Crystals that contain iron: degree of spin polarisation near the Fermi level, density of states near the Fermi level and maximum atomic spin moment

The table lists 8 crystals that contain iron with their degree of spin polarisation near the Fermi level, density of states near the Fermi level and maximum atomic spin moment. All values were calculated with PBEsol in GPAW. The structures used here come from an earlier relaxation with PBE.

| crystal | structure | degree of spin polarisation (%) | DOS within 0.2 eV of the Fermi level (states/eV per atom) | max. spin moment of an atom (μB) |
|---|---|---|---|---|
| MnFePd2 | P4/mmm | 66.2 | 1.1 | 3.6 |
| ZrFe2 | cubic Laves | 12.6 | 0.8 | 1.8 |
| Fe4Co3Pt | Cmmm | 69.2 | 1.0 | 2.8 |
| FeNiPdPt | Pmmm | 56.1 | 0.8 | 3.1 |
| Fe2Co3Pt3 | Pmmm | 55.3 | 0.9 | 3.0 |
| Fe3Co2Pt | P4/mmm | 54.1 | 0.7 | 2.8 |
| Fe4N | P-43m | 40.5 | 1.3 | 2.1 |
| Fe4CoNi4Pt | Pm | 52.4 | 0.8 | 2.8 |

Of all crystals here, MnFePd2 has the largest maximum atomic spin moment. Its value is 3.6 μB. The smallest maximum atomic spin moment belongs to ZrFe2, with 1.8 μB. In most cases, a crystal with a larger maximum atomic spin moment also has a higher degree of spin polarisation near the Fermi level. This is a tendency, not a law. Among the departures from this tendency is FeNiPdPt. Its maximum atomic spin moment of 3.1 μB exceeds the 2.8 μB of Fe4Co3Pt, whereas its degree of spin polarisation near the Fermi level (56.1 %) is lower than the 69.2 % found for Fe4Co3Pt.